## Gap between filled and empty levels and outward shift of the neighbours of point defects in crystals that contain sulfur

In the table below, 14 point defects in crystals that contain sulfur are listed together with their gap between filled and empty levels and outward shift of the neighbours, which were calculated with PBEsol using VASP.

| crystal | crystal structure | defect | gap between filled and empty levels (eV) | mean outward shift of neighbours (Å) |
|---|---|---|---|---|
| Hg4Te3S | Pmm2 | Te-on-S antisite, cell of 32 atoms | 0.000 | 0.209 |
| SnPb3TeSe2S | Pmmm | Se vacancy, cell of 31 atoms | 0.000 | −0.068 |
| Zn3Hg2Se3S2 | R3m | Hg vacancy (next to 3 S and 1 Se), cell of 29 atoms | 0.000 | −0.227 |
| Cu2ZnSnS4 | I-42m | Cu-on-Sn antisite, cell of 32 atoms | 0.000 | −0.176 |
| PdPt3S4 | Fmmm | S vacancy, cell of 23 atoms | 0.212 | −0.088 |
| Pb3SeS2 | P-3m1 | S vacancy, cell of 23 atoms | 0.000 | −0.053 |
| TaSeS | – | S vacancy, sheet, cell of 35 atoms | 0.000 | 0.285 |
| CdBiS2Br | C2/m | Bi vacancy, cell of 29 atoms | 0.000 | 0.050 |
| Cd2TeS | P-4m2 | S-on-Te antisite, cell of 32 atoms | 0.423 | −0.214 |
| K2Sb4S7 | C2/c | Sb-on-K antisite, cell of 26 atoms | 0.000 | −0.110 |
| ZrSn2S6 | – | S vacancy (next to 2 Sn and 1 Zr), sheet, cell of 26 atoms | 0.543 | 0.123 |
| ReTeS | F-43m | S vacancy, cell of 23 atoms | 0.000 | −0.024 |
| Na3AgS2 | Ibam | S-on-Ag antisite, cell of 24 atoms | 0.241 | 0.144 |
| ZnCu2SnSe2S2 | Fmm2 | S vacancy, cell of 31 atoms | 0.034 | 0.322 |

The largest outward shift of the neighbours in the table is found for the S vacancy in ZnCu2SnSe2S2 (0.322 Å), the smallest for the Hg vacancy in Zn3Hg2Se3S2 (−0.227 Å). No consistent connection is found between the gap between filled and empty levels and the outward shift of the neighbours of the crystals listed.